The table below lists the density of states near the Fermi level and work function of 10 films that contain nitrogen, which I calculated with PBEsol in CP2K. Structure relaxation was done earlier, with PBE.

\begin{tabular}{lrrrr}
\hline
crystal & crystal structure & film & DOS within 0.2 eV of the Fermi level (states/eV per atom) & work function (eV) \\
\hline
Ti2CN(10-10) & R-3m & 4.4 Å & 0.8 & 4.286 \\
Mo2N(11-20) & R-3m & 7.3 Å & 0.9 & 4.177 \\
Hf3CN2(10-10) & P-3m1 & 5.6 Å & 0.5 & 4.136 \\
NbN(11-20) & WC type & 7.4 Å & 0.6 & 4.122 \\
TaMoN(100) & P4/nmm & 7.7 Å & 0.7 & 4.057 \\
HfVN2(11-20) & P-6m2 & 5.9 Å & 0.7 & 3.756 \\
TiN(110) & rock salt & 6.0 Å & 0.5 & 3.342 \\
ZrHfTi2N4(11-20) & R-3m & 4.7 Å & 0.6 & 3.271 \\
ZrTiN2(010) & Pmmn & 8.9 Å & 0.4 & 2.595 \\
Hf2TiN3(001) & I4/mmm & 20.2 Å & 0.4 & 2.485 \\
\hline
\end{tabular}

Sorting by work function roughly sorts by density of states near the Fermi level too, since larger work functions tend to come with higher densities of states near the Fermi level. An exception is Hf3CN2(10-10): its work function is larger than that of HfVN2(11-20) (4.136 eV against 3.756 eV), yet its density of states near the Fermi level is lower (0.5 states/eV per atom against 0.7 states/eV per atom). Mean work function: 3.196 eV for the 5 crystals that contain titanium, 4.050 eV for the others.